**Calculated shear modulus, bulk modulus, volume per atom and density of crystals of three elements**

Unnamed-code calculations with PBE supplied the shear modulus, bulk modulus, volume per atom and density of the 13 crystals of three elements tabulated below.

```
crystal   structure  shear modulus (GPa)  bulk modulus (GPa)  volume per atom (Å³)  density (g/cm³)
Sc2AlN3      I4/mmm                155.1              202.55                  10.6             4.14
LaClO        P4/nmm                 32.2               67.66                  19.9             5.29
NiRhPb4        I422                 27.3               73.19                  22.6            12.15
Hf3Pb3N8       Imm2                 66.2              149.94                  14.7            10.21
TiCo2Hg     Heusler                 48.5              171.07                  13.9            10.93
YSc2N3         C2/m                136.5              181.22                  12.6             4.86
ZnCdO2        P-6m2                 26.9              114.51                  14.1             6.19
AgInTe2       I-42d                 13.4               36.65                  35.1             5.66
Cd2P2O7        C2/m                 38.1              103.37                  13.0             4.64
ZnCuO2        P-4m2                 28.7              127.31                  12.0             5.55
Co3NiSi8      Pm-3m                 71.8              173.89                  12.9             4.93
AuB3O6           C2                 28.0               88.49                  12.4             4.34
SiGe2Sn          Cm                 39.6               56.74                  25.8             4.70
```

In most cases, a crystal whose bulk modulus is higher also has a higher shear modulus. ZnCdO2 runs against this tendency: its bulk modulus of 114.51 GPa is higher than that of SiGe2Sn (56.74 GPa), yet its shear modulus, 26.9 GPa, is lower than the 39.6 GPa of SiGe2Sn.

A mean shear modulus of 119.3 GPa holds for the 3 crystals that contain nitrogen. For the remaining crystals it is 35.5 GPa. In this set the shear modulus is highest for Sc2AlN3 (155.1 GPa) and lowest for AgInTe2 (13.4 GPa).